For 12 crystals that contain sulfur, the table reports minimum direct gaps as obtained from calculations with revPBE. These calculations were carried out in Quantum ESPRESSO. The geometries used here come from an earlier relaxation with PBE. The column of mean atomic masses is derived from the formulas, not from the calculations.

```
crystal      structure  minimum direct gap (eV)  mean atomic mass (u)
Hf2Pt2SeS7          Cm                    0.881                    88
Pb2SeS            R-3m                    0.538                   131
Lu2ZrS2N2        P-6m2                    1.306                    76
Cd3HgSeS3         P3m1                    0.210                    89
Cd2Pb8Te5S5         Cm                    1.005                   134
MgZn2S3           P3m1                    2.394                    42
ZnS             P6_3mc                    2.217                    49
Ti2Pt2SeS7          Cm                    0.722                    66
NaS              P-62m                    1.706                    28
Na2In2GeS6          Cc                    2.369                    49
HgPbS2             R3m                    0.508                   118
ZnCd3Se3S           Pm                    0.751                    84
```

MgZn2S3 shows the largest minimum direct gap in the table, with 2.394 eV. Cd3HgSeS3 lies at the other end, with 0.210 eV. Where the mean atomic mass is higher, the minimum direct gap is usually smaller. One exception concerns Cd2Pb8Te5S5 and Cd3HgSeS3. Of the two, Cd2Pb8Te5S5 has the higher mean atomic mass, at 134 u compared with 89 u. Its minimum direct gap of 1.005 eV is nevertheless larger than the 0.210 eV found for Cd3HgSeS3.